# The band gap and mean nearest-neighbour distance of crystals that contain arsenic

The table below lists the calculated band gap and mean nearest-neighbour distance of 14 crystals that contain arsenic, obtained with r2SCAN in the unnamed plane-wave code. Only the mean atomic mass is not computed here. It is fixed by the formula of each crystal.

| crystal | band gap (eV) | mean nearest-neighbour distance (Å) | mean atomic mass (u) |
|---|---|---|---|
| AlGa2InAsN3 (Cm) | 0.00 | 1.98 | 50 |
| GaB5As6 (Cm) | 0.76 | 2.10 | 48 |
| AlIn3AsN3 (P3m1) | 0.00 | 2.12 | 61 |
| YCd4AsO4 (P4/mmm) | 0.26 | 2.32 | 68 |
| MgBeSi2As4 (I-4) | 1.48 | 2.35 | 49 |
| Al2CuAsSe2 (I-4m2) | 1.15 | 2.42 | 58 |
| Al2Ga2As3P (P-4m2) | 1.59 | 2.43 | 56 |
| In2CuAsS2 (I-4m2) | 0.00 | 2.45 | 72 |
| WAs (wurtzite) | 0.00 | 2.52 | 129 |
| AlGa3Sb2As2 (Cmm2) | 0.46 | 2.53 | 79 |
| MgGa2As2 (R-3m) | 0.00 | 2.54 | 63 |
| CdHgAsBr (R3m) | 0.00 | 2.64 | 117 |
| AlIn2Sb2As (P3m1) | 0.00 | 2.64 | 96 |
| LiAu2As2 (I4/mmm) | 0.00 | 2.69 | 110 |

- Of all entries, LiAu2As2 shows the largest mean nearest-neighbour distance, 2.69 Å, and AlGa2InAsN3 the smallest, 1.98 Å.
- Broadly, crystals with a larger mean nearest-neighbour distance also tend to have a higher mean atomic mass.
- Still, there are departures from the trend, such as Al2Ga2As3P and YCd4AsO4. Here Al2Ga2As3P has the larger mean nearest-neighbour distance, at 2.43 Å against 2.32 Å, while its mean atomic mass is lower, at 56 u against 68 u.
- Compare WAs (mean nearest-neighbour distance 2.52 Å, mean atomic mass 129 u) with MgGa2As2 (mean nearest-neighbour distance 2.54 Å, mean atomic mass 63 u): nearly equal in mean nearest-neighbour distance, yet clearly apart in mean atomic mass.